Mean nearest-neighbour distance and maximum atomic spin moment for sheets that contain selenium

The mean nearest-neighbour distance and maximum atomic spin moment below were calculated for 14 sheets that contain selenium with rev-vdW-DF2, using VASP 6.6.1.

| crystal | form | mean nearest-neighbour distance (Å) | max. spin moment of an atom (μB) |
|---|---|---|---|
| HfVSe4 | single layer | 2.56 | 1.199 |
| Cr2TeSe2 | single layer | 2.58 | 2.993 |
| MnNiSe2 | 2 layers | 2.36 | 3.186 |
| CrAsSe4 | 2 layers | 2.48 | 2.305 |
| CoMoSe2S2 | single layer | 2.34 | 0.683 |
| Fe2TeSe | 2 layers | 2.43 | 1.760 |
| V3Te3Se2S | single layer | 2.53 | 0.981 |
| CrTeSe | single layer | 2.54 | 2.586 |
| MnBi2Te2Se2 | single layer | 2.88 | 4.196 |
| Cr2TeSe | 2 layers | 2.47 | 0.373 |
| TaCrSe4 | 2 layers | 2.52 | 2.592 |
| MnGeP2Se6 | 2 layers | 2.34 | 4.169 |
| TiMnSe3 | single layer | 2.54 | 3.892 |
| CrPSe4 | single layer | 2.29 | 2.814 |

The maximum atomic spin moment does not follow the mean nearest-neighbour distance in any clear way. Mean maximum atomic spin moment: 3.861 μB for the 4 crystals that contain manganese, 1.829 μB for the rest.

With almost equal mean nearest-neighbour distances, 2.56 Å and 2.58 Å, HfVSe4 and Cr2TeSe2 still differ clearly in maximum atomic spin moment: 1.199 μB against 2.993 μB. Maximum atomic spin moment ranges from 0.373 μB for Cr2TeSe to 4.196 μB for MnBi2Te2Se2.